Log entry: distance to the site's neighbours and change in volume per atom of point defects in crystals that contain nitrogen

I calculated the distance to the site's neighbours and change in volume per atom of 8 point defects in crystals that contain nitrogen with r2SCAN in the unnamed plane-wave code, and the table below lists the results.

| crystal | crystal structure | defect | mean distance to neighbours (Å) | change in volume (%) |
|---|---|---|---|---|
| TiNbCN | R3m | 14.3% Cl | 2.49 | 4.0 |
| Hf3InN4 | Pm-3m | Sc-doped, cell of 64 atoms | 2.30 | −0.1 |
| HfTi4N5 | R-3m | 5% O | 2.25 | 0.1 |
| Ti2N | I4_1/amd | 10% C | 2.08 | 0.6 |
| GaAlN2 | P3m1 | Mg-doped, cell of 32 atoms | 2.03 | 1.4 |
| AlGa2N3 | P6_3mc | Zn-doped, cell of 48 atoms | 1.99 | 0.2 |
| Si2N2O | Cmc2_1 | 6.25% Ru | 1.91 | 1.7 |
| Ge3N4 | P6_3/m | 16.7% Ni | 1.84 | 0.3 |

The change in volume per atom of TiNbCN with 14.3% Cl, 4.0 %, is the largest change in volume per atom here, while that of Sc-doped Hf3InN4, −0.1 %, is the smallest change in volume per atom. In these crystals the change in volume per atom and the distance to the site's neighbours look unrelated.